Crystals that contain oxygen, with calculated effective hole mass and density

The table lists effective hole mass and density for 12 crystals that contain oxygen. All values were calculated with rev-vdW-DF2 in VASP 6.6.1.

<table>
<tr><th>crystal</th><th>hole mass (mₑ)</th><th>density (g/cm³)</th></tr>
<tr><td>CrHg2O4 (C2/c)</td><td>0.7</td><td>7.38</td></tr>
<tr><td>MgSn3O4 (R3m)</td><td>0.6</td><td>5.29</td></tr>
<tr><td>WMo3O8 (Pmm2)</td><td>0.5</td><td>7.23</td></tr>
<tr><td>TiZn2GeO6 (R3)</td><td>2.8</td><td>5.74</td></tr>
<tr><td>GeSnO2 (Pmn2_1)</td><td>0.6</td><td>5.11</td></tr>
<tr><td>SnPbCl2O2 (Pc)</td><td>2.0</td><td>5.62</td></tr>
<tr><td>Sb2O3 (Fd-3m)</td><td>2.2</td><td>5.66</td></tr>
<tr><td>GeO (Pnma)</td><td>0.5</td><td>4.57</td></tr>
<tr><td>SnPbO2 (Pma2)</td><td>1.2</td><td>7.91</td></tr>
<tr><td>WBr2O2 (Pmma)</td><td>1.1</td><td>4.99</td></tr>
<tr><td>Sn2OF2 (C2/m)</td><td>0.7</td><td>5.18</td></tr>
<tr><td>MgGe2O3 (P4mm)</td><td>1.3</td><td>3.95</td></tr>
</table>

Density ranges from 3.95 g/cm³ for MgGe2O3 to 7.91 g/cm³ for SnPbO2. No clear trend connects density with effective hole mass for these crystals. The 4 crystals that contain germanium have a mean density of 4.84 g/cm³. The others have a mean density of 6.16 g/cm³.